Calculations with r2SCAN in VASP give the band gap and mean nearest-neighbour distance of 10 crystals that contain yttrium, collected in the table below. Mean atomic mass comes straight from the formula rather than from the calculations.

| crystal | structure | band gap (eV) | mean nearest-neighbour distance (Å) | mean atomic mass (u) |
|---|---|---|---|---|
| Y2Pd2Pb | P4/mbm | 0.00 | 2.87 | 120 |
| Y2CuAu | Heusler | 0.00 | 3.06 | 110 |
| YAgS2 | R-3m | 2.37 | 2.76 | 65 |
| CsRbNaYCl6 | F-43m | 5.67 | 2.86 | 54 |
| YScIn2N4 | P3m1 | 1.16 | 2.15 | 52 |
| La3Y3Nb2O14 | C2 | 3.31 | 2.11 | 50 |
| YCl3 | ReO3 type | 4.54 | 2.63 | 49 |
| Y2O3 | Pccn | 3.66 | 2.21 | 45 |
| LaY2AlO6 | R3 | 4.65 | 2.06 | 44 |
| YScNb2O8 | P2 | 4.03 | 1.95 | 37 |

Where the mean atomic mass is higher, the mean nearest-neighbour distance is mostly larger too. The tendency has exceptions, among them YScIn2N4 and YCl3. Although the mean atomic mass of YScIn2N4 is higher, at 52 u against 49 u, its mean nearest-neighbour distance is smaller: 2.15 Å against 2.63 Å. Looking at mean nearest-neighbour distance alone, Y2CuAu leads with 3.06 Å, and YScNb2O8 trails with 1.95 Å.